## Table of mean nearest-neighbour distance and work function, films with (100) faces

This table covers 7 films with (100) faces. The columns give mean nearest-neighbour distance and work function, calculated with PBEsol in VASP.

<table>
<tr><th>crystal</th><th>crystal structure</th><th>film</th><th>mean nearest-neighbour distance (Å)</th><th>work function (eV)</th></tr>
<tr><td>Cu2GeSe3(100)</td><td>Imm2</td><td>8.0 Å</td><td>2.350</td><td>5.1</td></tr>
<tr><td>CoNiSi4(100)</td><td>P4/nmm</td><td>5.6 Å</td><td>2.289</td><td>5.0</td></tr>
<tr><td>Pd2W5Si5Ge3(100)</td><td>–</td><td>8 Å, Pd at the surface</td><td>2.579</td><td>4.7</td></tr>
<tr><td>GaSb(100)</td><td>I-4m2</td><td>5.4 Å</td><td>2.884</td><td>4.4</td></tr>
<tr><td>LaTe2(100)</td><td>Pma2</td><td>15.8 Å</td><td>3.170</td><td>4.4</td></tr>
<tr><td>HfTiSi3Ge(100)</td><td>C2</td><td>4.3 Å</td><td>2.472</td><td>4.3</td></tr>
<tr><td>In(100)</td><td>–</td><td>8 Å, In at the surface</td><td>3.219</td><td>3.9</td></tr>
</table>

- Sorted by work function, the crystals show a mostly falling mean nearest-neighbour distance. A crystal with a larger work function usually has a smaller mean nearest-neighbour distance.
- GaSb(100) does not follow this. Its work function is larger than that of HfTiSi3Ge(100), 4.4 eV against 4.3 eV. Yet its mean nearest-neighbour distance is larger: 2.884 Å against 2.472 Å.
- In(100) has the largest mean nearest-neighbour distance in the table, 3.219 Å. The smallest mean nearest-neighbour distance belongs to CoNiSi4(100), with 2.289 Å.